The table below lists the outward shift of the neighbours, defect formation energy and maximum gap near the Fermi level of 11 point defects in crystals that contain magnesium, which I calculated with PBE in VASP 6.6.1.

| crystal | crystal structure | defect | mean outward shift of neighbours (Å) | defect formation energy (eV) | max. gap near the Fermi level (eV) |
|---|---|---|---|---|---|
| RbMgF3 | cubic perovskite | F vacancy, cell of 34 atoms | 0.07 | 6.7 | 5.132 |
| MgBe3O4 | Cm | Be vacancy (site 3 of 3), cell of 31 atoms | 0.21 | 7.6 | 4.337 |
| MgAl2O4 | spinel | Al vacancy, cell of 27 atoms | 0.21 | 11.6 | 4.223 |
| LiMgH3 | R3c | Mg vacancy, cell of 69 atoms | 0.13 | 6.1 | 3.747 |
| Mg2SnBr6 | – | Sn-on-Mg antisite, sheet, cell of 27 atoms | 0.27 | 2.3 | 2.740 |
| MgZnGe2O6 | Pmc2_1 | Mg-on-Zn antisite, cell of 40 atoms | 0.00 | -2.9 | 2.356 |
| Mg2SiSnN4 | I-4 | Si-on-Sn antisite, cell of 32 atoms | -0.28 | -2.8 | 2.152 |
| MgZnSeS | P3m1 | Se vacancy (site 4 of 4), cell of 47 atoms | -0.13 | 3.4 | 1.572 |
| MgZn3O4 | P-43m | Mg-on-Zn antisite, cell of 32 atoms | -0.02 | -2.4 | 1.401 |
| KMgAs | P4/nmm | As vacancy, cell of 23 atoms | -0.02 | 3.6 | 0.683 |
| MgMnF4 | Cmmm | F vacancy (next to 1 Mg and 2 Mn), cell of 23 atoms | -0.09 | 5.5 | 0.648 |

I find the largest outward shift of the neighbours for the Sn-on-Mg antisite in Mg2SnBr6, 0.27 Å, and the smallest outward shift of the neighbours for the Si-on-Sn antisite in Mg2SiSnN4, -0.28 Å. In general, a larger outward shift of the neighbours goes with a larger maximum gap near the Fermi level in this set, with some exceptions. One exception is the Sn-on-Mg antisite in Mg2SnBr6: its outward shift of the neighbours is larger than that of the F vacancy in RbMgF3 (0.27 Å against 0.07 Å), yet its maximum gap near the Fermi level is smaller (2.740 eV against 5.132 eV).